**Net spin moment per atom, volume per atom and formation energy in a set of crystals that contain niobium**

Using VASP with PBEsol, we calculated the net spin moment per atom, volume per atom and formation energy for 11 crystals that contain niobium. The table shows what came out.

| crystal | net moment per atom (μB) | volume per atom (Å³) | formation energy (eV/atom) |
|---|---|---|---|
| HfTi2NbO8 (Cmm2) | 0.066 | 11.218 | -3.134 |
| Ti2TaNbO8 (Immm) | 0.080 | 11.060 | -2.936 |
| Ti2TaNbO8 (C2/m) | 0.085 | 11.061 | -2.935 |
| TiNbO4 (P-4m2) | 0.150 | 10.052 | -2.789 |
| NbV3O8 (C222) | 0.331 | 11.287 | -2.501 |
| Ti2Nb3CrN6 (P3m1) | 0.178 | 9.755 | -1.355 |
| NbFe6Si6 (P6/mmm) | 0.535 | 11.719 | -0.547 |
| Ta3NbCo8 (P3m1) | 0.039 | 12.178 | -0.242 |
| NbMnNiIr (Pmm2) | 0.000 | 13.472 | -0.224 |
| NbCoCu (Imma) | 0.083 | 12.739 | -0.009 |
| NbCo2 (CdI2 type) | 0.883 | 12.907 | 0.249 |

Of the crystals in the table, NbCo2 has the largest net spin moment per atom, at 0.883 μB, and NbMnNiIr has the smallest net spin moment per atom, at 0.000 μB. Sorting by net spin moment per atom leaves the formation energy without a clear pattern.

Whether all of these crystals can be made is not something these calculations can answer, and some of them have so far only been described on paper.